**Table of band gap and mean nearest-neighbour distance for films that contain selenium**

Each of the 9 films that contain selenium in the table was calculated with PBEsol in VASP 6.6.1, and the columns give the band gap and mean nearest-neighbour distance that came out.

| crystal | crystal structure | film | band gap (eV) | mean nearest-neighbour distance (Å) |
|---|---|---|---|---|
| Zn4SeS3(010) | Cm | 9.6 Å | 2.424 | 2.2956 |
| ZnBeCdSe3(11-20) | P3m1 | 7.9 Å | 1.967 | 2.3327 |
| Zn2SeS(010) | Pmc2_1 | 20.2 Å | 1.645 | 2.3430 |
| Mg4TeSeS2(11-20) | P3m1 | 8.4 Å | 2.452 | 2.4554 |
| Mg3TeSeS(11-20) | P3m1 | 10.6 Å | 2.124 | 2.5078 |
| Zn5Te4Se(11-20) | R3m | 8.5 Å | 1.749 | 2.5315 |
| LuSe(110) | rock salt | 7.8 Å | 0.000 | 2.7389 |
| Te8Se(100) | C2 | 11.1 Å | 0.577 | 2.7783 |
| Pb4Te2SeS(010) | C2/m | 11.0 Å | 0.180 | 2.9390 |

There is a tendency in the table: a larger band gap mostly comes with a smaller mean nearest-neighbour distance. The tendency does not hold for Mg4TeSeS2(11-20) and ZnBeCdSe3(11-20). The band gap of Mg4TeSeS2(11-20) is larger, 2.452 eV compared with 1.967 eV, but its mean nearest-neighbour distance, 2.4554 Å, is larger than that of ZnBeCdSe3(11-20), 2.3327 Å. The largest mean nearest-neighbour distance belongs to Pb4Te2SeS(010) (2.9390 Å), the smallest mean nearest-neighbour distance to Zn4SeS3(010) (2.2956 Å).